Computed volume per atom and transverse speed of sound for crystals of space group Cmmm

We tabulate the volume per atom and transverse speed of sound for 18 crystals of space group Cmmm. Every entry was calculated. The method is PBEsol, and the program is the unnamed code.

| crystal | volume per atom (Å³) | transverse speed of sound (km/s) |
|---|---|---|
| Cs2PtI2Cl2 | 39.7 | 1.1 |
| Pb6Te4SeS | 31.4 | 1.8 |
| In3Ni2Ag | 18.4 | 2.2 |
| TiNb | 16.9 | 2.3 |
| TiMo | 15.4 | 2.6 |
| Ta2SiGe | 15.9 | 2.6 |
| Ta2S5 | 23.8 | 2.7 |
| V5Ru | 12.9 | 3.0 |
| AlRe2B2 | 10.5 | 3.2 |
| IrRuO4 | 10.4 | 3.3 |
| Al3PtRu2 | 13.4 | 3.5 |
| Sc2InF9 | 16.7 | 3.6 |
| ZrTaCo4Si4 | 12.8 | 3.8 |
| ZrHfCo4Si4 | 13.1 | 3.9 |
| VMoGe4 | 14.6 | 3.9 |
| Zr3HfN4 | 11.7 | 4.2 |
| AlMo2B2 | 10.9 | 4.4 |
| ThMoB4 | 11.1 | 4.6 |

The volume per atom ranges from 10.4 Å³ to 39.7 Å³. The low end is IrRuO4. The high end is Cs2PtI2Cl2. The transverse speed of sound mostly falls as the volume per atom grows. A few crystals may break this pattern. ZrHfCo4Si4 and AlRe2B2 go against this tendency. ZrHfCo4Si4 has the larger volume per atom, 13.1 Å³ against 10.5 Å³. Yet its transverse speed of sound is higher, 3.9 km/s against 3.2 km/s. Another exception follows from VMoGe4 and IrRuO4. For VMoGe4, the volume per atom is 14.6 Å³. For IrRuO4, it is 10.4 Å³. So VMoGe4 has the larger volume per atom. The transverse speed of sound of VMoGe4, however, is higher: 3.9 km/s against 3.3 km/s. Consider the 3 crystals that contain boron. On average their volume per atom is 10.8 Å³. The other crystals average 17.8 Å³.